The table lists the density of states near the Fermi level, work function and mean nearest-neighbour distance of 18 films that contain tantalum, calculated with PBE in the unnamed plane-wave code.

\begin{tabular}{lrrrrr}
\hline
crystal & crystal structure & film & DOS within 0.2 eV of the Fermi level (states/eV per atom) & work function (eV) & mean nearest-neighbour distance (Å) \\
\hline
Ta9Nb2(111) & – & 10 Å, Nb at the surface & 1.214 & 3.7 & 2.75 \\
TaMn(100) & Cmmm & 6.4 Å & 0.922 & 3.7 & 2.56 \\
TaIr3(111) & Cu3Au type & 9.1 Å & 0.824 & 5.2 & 2.67 \\
Ta3Nb3Ge2C4(10-10) & – & 8 Å, Ge at the surface & 0.795 & 5.1 & 2.29 \\
ZrTaN2(11-20) & P-6m2 & 4.6 Å & 0.793 & 3.8 & 2.05 \\
Sc2Ta2GaAs(110) & F222 & 6.8 Å & 0.765 & 3.6 & 2.71 \\
TiTaAl4(010) & Amm2 & 3.9 Å & 0.711 & 4.2 & 2.75 \\
TaNbAsP(100) & Imm2 & 8.4 Å & 0.672 & 4.6 & 2.50 \\
TaSi2(0001) & P6\_222 & 13.2 Å & 0.656 & 4.2 & 2.59 \\
TiTa2NbC4(11-20) & R3m & 4.7 Å & 0.637 & 4.0 & 2.15 \\
TiTaAlC(11-20) & P-3m1 & 7.7 Å & 0.625 & 3.5 & 2.26 \\
Ta3Mo2Si10(0001) & – & 11 Å, Mo at the surface & 0.574 & 4.4 & 2.54 \\
TaWSi2GeC(100) & – & 8 Å, C at the surface & 0.525 & 4.5 & 2.25 \\
Ta2NbC3(10-10) & P-3m1 & 11.0 Å & 0.416 & 4.2 & 2.13 \\
TaWO4(100) & P-42\_1m & 5.0 Å & 0.415 & 5.0 & 1.91 \\
HfTa3NbC5(100) & – & 9 Å, Hf at the surface & 0.413 & 3.7 & 2.14 \\
Ta4Mo2SiC5(100) & – & 10 Å, Mo at the surface & 0.375 & 4.3 & 2.14 \\
Ta4NbC5(100) & – & 9 Å, Ta at the surface & 0.308 & 4.2 & 2.11 \\
\hline
\end{tabular}

A larger mean nearest-neighbour distance mostly goes with a higher density of states near the Fermi level. A counterexample is Ta3Mo2Si10(0001), whose mean nearest-neighbour distance of 2.54 Å is larger than the 2.05 Å of ZrTaN2(11-20), while its density of states near the Fermi level, 0.574 states/eV per atom, is lower than the 0.793 states/eV per atom found for ZrTaN2(11-20).

Of the crystals listed, Ta9Nb2(111) has the highest density of states near the Fermi level, at 1.214 states/eV per atom, and Ta4NbC5(100) the lowest density of states near the Fermi level, at 0.308 states/eV per atom. Averaged over the 8 crystals that contain carbon, the density of states near the Fermi level is 0.512 states/eV per atom, against 0.755 states/eV per atom for the rest.